This report covers 8 crystals with the rock-salt structure. Their density and volume per atom were obtained from optB88-vdW calculations carried out with CP2K. The mean atomic mass is not a calculated property here. It is taken straight from the composition given by the formula.

\begin{tabular}{lrrr}
\hline
crystal & density (g/cm³) & volume per atom (Å³) & mean atomic mass (u) \\
\hline
BP & 3.356 & 10.34 & 21 \\
NaF & 2.798 & 12.46 & 21 \\
ScC & 3.706 & 12.76 & 28 \\
AlP & 2.921 & 16.47 & 29 \\
ZnSe & 6.074 & 19.73 & 72 \\
BaS & 4.261 & 33.01 & 85 \\
SnTe & 5.957 & 34.33 & 123 \\
TlBr & 6.202 & 38.06 & 142 \\
\hline
\end{tabular}

The volume per atom and the mean atomic mass broadly move together here. Where the volume per atom is larger, the mean atomic mass is mostly higher too. Sorted from the largest volume per atom to the smallest volume per atom, the list starts with TlBr at 38.06 Å³ and ends with BP at 10.34 Å³.